## Change in volume per atom and maximum atomic spin moment of point defects in crystals that contain nickel

We ran PBE calculations in the unnamed plane-wave code for 15 point defects in crystals that contain nickel. The table shows the resulting change in volume per atom and maximum atomic spin moment.

```
crystal     crystal structure                                             defect  change in volume (%)  max. spin moment of an atom (μB)
MgNi4S8                  R-3m                         Sn-doped, cell of 26 atoms                 5.910                              1.15
NiSbO3                     R3                         Cl-doped, cell of 40 atoms                 5.057                              1.43
Ti2MnNiO6                  R3                         Au-doped, cell of 40 atoms                 1.908                              3.74
NiPd                     R-3m                                           12.5% Cd                 1.800                              0.82
Fe6Co5Ni                 Pmmm                                             20% Zn                 1.780                              2.78
NiCu3                   Fm-3m                         Mn-doped, cell of 32 atoms                 1.040                              3.56
Co2NiRh                  Pmm2                                           6.25% Ru                 0.935                              1.91
FeNi4Ir2Ge               Pmmm  12.5% Cu, −0.5% biaxial strain in the (100) plane                 0.343                              2.88
Ni3Pt              Cu3Au type                                           12.5% Ag                 0.323                              0.71
Fe2CoNi2                   Cm                                           7.14% Mn                 0.304                              2.97
Fe2Ni5                   Immm                                              4% Co                 0.010                              2.71
Co2Ni2Ru                 R-3m                                             25% Mn                -0.078                              1.78
Zn2NiPd                  Pmmm                         Fe-doped, cell of 32 atoms                -0.629                              2.36
Mn3NiTe4                 P2/m                                           6.25% Sb                -0.655                              3.81
NiAgAuPd                   Cm                                             25% Cu                -1.483                              0.29
```

Sn-doped MgNi4S8 has the largest change in volume per atom in the table, with 5.910 %. NiAgAuPd with 25% Cu has the smallest change in volume per atom, with -1.483 %. Change in volume per atom and maximum atomic spin moment seem unrelated in this set of crystals. Neither follows the other in a clear way.